## Density, formation energy and mean nearest-neighbour distance calculated for crystals of space group I4/mmm

Using SIESTA 5.4.2, the density, formation energy and mean nearest-neighbour distance were calculated at the vdW-DF-C09 level for 17 crystals of space group I4/mmm, and the values are summarised in the following table. The column for mean atomic mass requires no calculation, since it is fixed by the formula of each crystal.

```
crystal     density (g/cm³)  mean atomic mass (u)  formation energy (eV/atom)  mean nearest-neighbour distance (Å)
MoAs2                   8.4                 81.93                        0.03                                 2.75
MgCu2                   6.1                 50.47                       −0.02                                 2.54
Li2Mg                   1.0                 12.73                       −0.04                                 2.93
PdAs2                   8.0                 85.42                       −0.05                                 2.72
Sn5Te4S                 6.2                113.60                       −0.38                                 3.05
W2S5O                   4.9                 68.00                       −0.49                                 2.17
MoSi2                   6.2                 50.71                       −0.54                                 2.60
HgGe4S5                 5.4                 65.14                       −0.55                                 2.65
ZnGe4S5                 4.5                 51.62                       −0.59                                 2.55
CdGe4S5                 4.7                 56.32                       −0.60                                 2.70
LaNi2Ge2                7.8                 80.31                       −0.69                                 2.55
SrCo2P2                 5.6                 53.49                       −0.92                                 2.39
Ba2Tl2CuO6              8.1                 76.63                       −1.69                                 2.15
Ba2CuSb2O6              6.4                 61.61                       −1.79                                 2.20
Sr2PbO4                 6.4                 63.78                       −2.21                                 2.20
Ba2Sc2CuO6              5.5                 47.65                       −2.73                                 2.05
Sr2SiO4                 5.3                 38.19                       −3.17                                 2.03
```

A larger mean nearest-neighbour distance is, on the whole, accompanied by a higher formation energy. This tendency is not without exceptions. CdGe4S5 has a larger mean nearest-neighbour distance than MgCu2 (2.70 Å against 2.54 Å), yet its formation energy is lower (−0.60 eV/atom against −0.02 eV/atom). At 3.05 Å, the mean nearest-neighbour distance of Sn5Te4S is the largest in the set. The smallest value, 2.03 Å, belongs to Sr2SiO4. The mean nearest-neighbour distance does not follow a single direction in the series ZnGe4S5 2.55 Å, CdGe4S5 2.70 Å, HgGe4S5 2.65 Å, although all other elements are kept the same. The mean nearest-neighbour distance of W2S5O (2.17 Å) is close to that of Ba2CuSb2O6 (2.20 Å), whereas their formation energies differ appreciably (−0.49 eV/atom and −1.79 eV/atom).